Calculations with PBEsol, performed in VASP, provide the maximum zone-centre phonon frequency without LO shift and mean nearest-neighbour distance of 10 crystals of space group I4/mmm, which are shown in the table.

```
crystal,"max. phonon at Γ, no LO shift (cm⁻¹)",mean nearest-neighbour distance (Å)
RbN2,1965.01,1.73
KC2,1832.43,1.83
HfH2,1392.01,2.03
ZrTi2CN2,647.96,2.10
CsCr2P2,403.59,2.57
WGe2,269.07,2.68
BaAu2S2,237.42,2.79
NbAu2,196.58,2.81
Pb3SeS2,185.50,2.95
InHg2,76.71,3.15
```

The order of the crystals by maximum zone-centre phonon frequency without LO shift is the exact opposite of their order by mean nearest-neighbour distance.